Calculations with PBE in CP2K 2026.2 give the band gap, ionisation energy and electron affinity of the 12 single layers shown in the table. Before the calculations, each structure was relaxed using rev-vdW-DF2.

| crystal | band gap (eV) | ionisation energy (eV) | electron affinity (eV) |
|---|---|---|---|
| TiMnI6 | 0.41 | 5.55 | 5.146 |
| Sn2AsBr | 0.64 | 5.30 | 4.662 |
| Ag2ReCl6 | 0.89 | 6.28 | 5.392 |
| Na2ReI6 | 1.09 | 6.08 | 4.986 |
| Ni2BrCl3 | 1.10 | 6.44 | 5.334 |
| PdPtS4 | 1.18 | 6.12 | 4.943 |
| Ge2SeS | 1.29 | 4.82 | 3.527 |
| WO2 | 1.41 | 6.51 | 5.100 |
| PtSnSe4 | 1.43 | 5.99 | 4.556 |
| WSe2 | 1.64 | 5.01 | 3.377 |
| PtS2 | 1.82 | 6.28 | 4.461 |
| WS2 | 1.90 | 5.70 | 3.800 |

Reading down the band gap column, the largest value is that of WS2, 1.90 eV, and the smallest value is that of TiMnI6, 0.41 eV. Crystals with a larger band gap tend to have a smaller electron affinity. An exception: Ni2BrCl3 has a larger band gap than Sn2AsBr (1.10 eV and 0.64 eV), but the electron affinity of Ni2BrCl3, 5.334 eV, is larger than that of Sn2AsBr, 4.662 eV. A further exception is Ag2ReCl6. Its band gap is larger than that of TiMnI6 (0.89 eV against 0.41 eV), yet its electron affinity is larger (5.392 eV against 5.146 eV). For the 3 entries that contain tungsten, the band gap averages 1.65 eV. For all other entries it averages 1.09 eV.